The elastic constant C12 and volume per atom of crystals that contain sulfur

In the table below are the elastic constant C12 and volume per atom of 13 crystals that contain sulfur. These values were not taken from elsewhere but calculated by us with SevenNet-l3i5+D3(BJ) in SevenNet 0.13.0. The mean atomic mass depends only on the formula, so it is not an outcome of the calculations.

<table>
<tr><th>crystal</th><th>structure</th><th>C12 (GPa)</th><th>mean atomic mass (u)</th><th>volume per atom (Å³)</th></tr>
<tr><td>Ca4Al6SO12</td><td>I-43m</td><td>77.4</td><td>24</td><td>16.05</td></tr>
<tr><td>ScAlGa2S6</td><td>R3</td><td>78.2</td><td>40</td><td>18.39</td></tr>
<tr><td>GeSeS</td><td>P3m1</td><td>42.7</td><td>61</td><td>20.25</td></tr>
<tr><td>AlAgS2</td><td>I-42d</td><td>67.4</td><td>50</td><td>20.90</td></tr>
<tr><td>MgZn3HgS5</td><td>R3m</td><td>54.7</td><td>58</td><td>21.26</td></tr>
<tr><td>AgGaS2</td><td>I-42d</td><td>64.4</td><td>60</td><td>21.32</td></tr>
<tr><td>TiSiS4</td><td>P-4m2</td><td>1.8</td><td>34</td><td>21.91</td></tr>
<tr><td>Ba2Hf7S16</td><td>R-3</td><td>62.6</td><td>81</td><td>22.18</td></tr>
<tr><td>Al2SeS</td><td>R3m</td><td>33.4</td><td>41</td><td>22.74</td></tr>
<tr><td>Sb2S3</td><td>R-3m</td><td>39.8</td><td>68</td><td>23.04</td></tr>
<tr><td>Ga4Se3S</td><td>P3m1</td><td>38.3</td><td>68</td><td>23.86</td></tr>
<tr><td>Bi2S3</td><td>R-3m</td><td>28.4</td><td>103</td><td>25.13</td></tr>
<tr><td>GaIn5Se5S</td><td>P3m1</td><td>32.7</td><td>89</td><td>28.28</td></tr>
</table>

The highest elastic constant C12 in the table belongs to ScAlGa2S6 (78.2 GPa), and the lowest to TiSiS4 (1.8 GPa). As the elastic constant C12 becomes higher, the volume per atom generally becomes smaller, though a few crystals may depart from this pattern.

This tendency does not hold everywhere. Ga4Se3S has a higher elastic constant C12 than TiSiS4 (38.3 GPa against 1.8 GPa), yet its volume per atom of 23.86 Å³ is larger than the 21.91 Å³ of TiSiS4. The mean elastic constant C12 of the 4 crystals that contain aluminium is 64.1 GPa. The crystals that remain have a mean elastic constant C12 of 40.6 GPa.